Each row of the table belongs to one of 9 crystals of space group I4_1/amd and shows its product of resistivity and mean free path and density of states near the Fermi level, as VASP 6.6.1 calculates them with PBE.

| crystal | resistivity × mean free path (×10⁻¹⁶ Ω m²) | DOS within 0.2 eV of the Fermi level (states/eV per atom) |
|---|---|---|
| TiAl | 23.092 | 0.561 |
| NbAl | 13.218 | 0.571 |
| CuPt | 13.019 | 0.802 |
| Sn | 8.415 | 0.502 |
| AlSb | 8.227 | 0.526 |
| FeCu | 8.117 | 0.842 |
| CoCu | 8.020 | 0.982 |
| FeNi | 7.700 | 1.033 |
| NiPt | 7.398 | 1.428 |

Of all entries, TiAl has the largest product of resistivity and mean free path, at 23.092 ×10⁻¹⁶ Ω m², and NiPt the smallest product of resistivity and mean free path, at 7.398 ×10⁻¹⁶ Ω m². As a rule, the density of states near the Fermi level is lower where the product of resistivity and mean free path is larger. TiAl runs against this tendency: its product of resistivity and mean free path is larger than that of Sn (23.092 ×10⁻¹⁶ Ω m² against 8.415 ×10⁻¹⁶ Ω m²), yet its density of states near the Fermi level is higher (0.561 states/eV per atom against 0.502 states/eV per atom). NbAl and AlSb also break the tendency: NbAl has the larger product of resistivity and mean free path, 13.218 ×10⁻¹⁶ Ω m² against 8.227 ×10⁻¹⁶ Ω m², but its density of states near the Fermi level of 0.571 states/eV per atom is higher than the 0.526 states/eV per atom of AlSb. If we average over the 3 crystals that contain aluminium, we obtain a product of resistivity and mean free path of 14.846 ×10⁻¹⁶ Ω m². The remaining crystals give 8.778 ×10⁻¹⁶ Ω m².